For 9 sheets that contain platinum, we calculated the electron affinity and band gap with HSE06@PBE, using GPAW, and gathered the results in the table. The structures themselves were not relaxed in these calculations. That step had been done earlier with PBE+D3(BJ).

| crystal | form | electron affinity (eV) | band gap (eV) |
|---|---|---|---|
| PtTe2 | single layer | 3.9 | 0.97 |
| HfPtSe4 | single layer | 4.3 | 1.21 |
| PtS2 | parallel, S over S | 4.5 | 2.13 |
| PtSe2 | parallel, Se over a deeper Se | 4.5 | 0.50 |
| PtSnS4 | 3 layers | 4.7 | 1.86 |
| Hf4PtSe2S8 | single layer | 4.7 | 1.61 |
| HfPtS4 | single layer | 4.9 | 1.54 |
| PdPtCl4 | 2 layers | 4.9 | 2.44 |
| PtO2 | 5 layers | 5.2 | 2.85 |

The band gap generally follows the electron affinity. Crystals with a larger electron affinity mostly show a larger band gap, even if not all of them do. HfPtS4 and PtS2 go against this trend. HfPtS4 has the larger electron affinity (4.9 eV against 4.5 eV), yet its band gap is smaller, at 1.54 eV against 2.13 eV. PtO2 has the largest band gap in the table, at 2.85 eV, and PtSe2 the smallest, at 0.50 eV.